## Young's modulus, formation energy, transverse speed of sound and minimum direct gap for a set of crystals that contain selenium

The values in the table below are the Young's modulus, formation energy, transverse speed of sound and minimum direct gap of 13 crystals that contain selenium, calculated with LDA using CP2K 2026.2.

| crystal | structure | Young's modulus (GPa) | formation energy (eV/atom) | transverse speed of sound (km/s) | minimum direct gap (eV) |
|---|---|---|---|---|---|
| Al4TeSeS2 | Pm | 35.31 | -0.672 | 2.055 | 1.6 |
| Cd4Te3Se | Pmm2 | 41.82 | -0.402 | 1.615 | 0.5 |
| Cd4TeSe3 | Pmm2 | 43.77 | -0.481 | 1.659 | 0.2 |
| CdSe | zinc blende | 45.04 | -0.530 | 1.690 | 0.4 |
| ZnCd3Se4 | Pm | 50.61 | -0.554 | 1.803 | 0.5 |
| Mg3SeS2 | I-4m2 | 51.75 | -1.343 | 2.754 | 2.7 |
| SbAsTe2Se | R3m | 66.50 | -0.118 | 2.043 | 0.3 |
| AsPTe2Se | R3m | 69.64 | -0.002 | 2.165 | 0.4 |
| Zn4TeSe3 | Pmm2 | 77.79 | -0.605 | 2.303 | 0.9 |
| Ge2SnSe3 | P3m1 | 80.52 | -0.269 | 2.316 | 0.3 |
| Al2GeSe | I-42d | 86.81 | -0.366 | 3.033 | 1.3 |
| Ca5SeS4 | C2/m | 108.08 | -2.319 | 3.830 | 2.6 |
| FeSe2 | Pnnm | 261.12 | -0.442 | 3.801 | 0.9 |

The Young's modulus follows the transverse speed of sound fairly well, in the sense that crystals whose transverse speed of sound is higher mostly have a higher Young's modulus too. An example that does not follow the pattern is Al4TeSeS2, whose transverse speed of sound of 2.055 km/s exceeds the 1.690 km/s of CdSe, while the Young's modulus of Al4TeSeS2 (35.31 GPa) is lower than that of CdSe (45.04 GPa).